# Table of bulk modulus, Poisson's ratio, transverse speed of sound and effective electron mass for crystals of three elements

This table contains 15 crystals of three elements. Their bulk modulus, Poisson's ratio, transverse speed of sound and effective electron mass were not taken from experiment but calculated with PBEsol in the unnamed code.

| crystal | bulk modulus (GPa) | Poisson's ratio | transverse speed of sound (km/s) | electron mass (mₑ) |
|---|---|---|---|---|
| Cd5Se4S (R3m) | 53.58 | 0.365 | 1.695 | 0.06 |
| Mg3CdTe4 (Pm) | 37.26 | 0.358 | 1.645 | 0.15 |
| CaIn2Te4 (I-4) | 17.15 | 0.342 | 1.065 | 0.28 |
| Zn2Cd3Te5 (R3m) | 43.94 | 0.331 | 1.700 | 0.06 |
| In4Se5S (P1) | 23.78 | 0.271 | 1.563 | 0.12 |
| Sr3PbO4 (Pm-3m) | 96.12 | 0.264 | 2.869 | 0.31 |
| In4Se3S (Pm) | 32.22 | 0.249 | 1.789 | 0.17 |
| Cs2PtI4 (P4/mmm) | 8.16 | 0.245 | 1.030 | 0.64 |
| ScInN2 (P4/nmm) | 194.27 | 0.240 | 4.312 | 0.30 |
| Sc3In2N5 (Immm) | 199.26 | 0.238 | 4.510 | 0.29 |
| Sr3SeS2 (P-3m1) | 50.44 | 0.234 | 2.833 | 0.39 |
| AsNO (I2_12_12_1) | 39.92 | 0.230 | 2.603 | 0.49 |
| SiGe5N8 (R-3m) | 244.38 | 0.206 | 5.378 | 0.40 |
| KBeN (Cmce) | 54.89 | 0.172 | 4.247 | 0.41 |
| SiGeO4 (P2_1) | 15.87 | -0.071 | 3.077 | 0.57 |

Crystals with a larger effective electron mass tend to have a lower Poisson's ratio. An exception to this tendency is Cs2PtI4: its effective electron mass is larger than that of SiGe5N8 (0.64 mₑ against 0.40 mₑ), yet its Poisson's ratio is higher (0.245 against 0.206). An additional exception is observed when Mg3CdTe4 is compared with Zn2Cd3Te5. The effective electron mass of Mg3CdTe4 is larger (0.15 mₑ against 0.06 mₑ), whereas its Poisson's ratio (0.358) is higher than that of Zn2Cd3Te5 (0.331).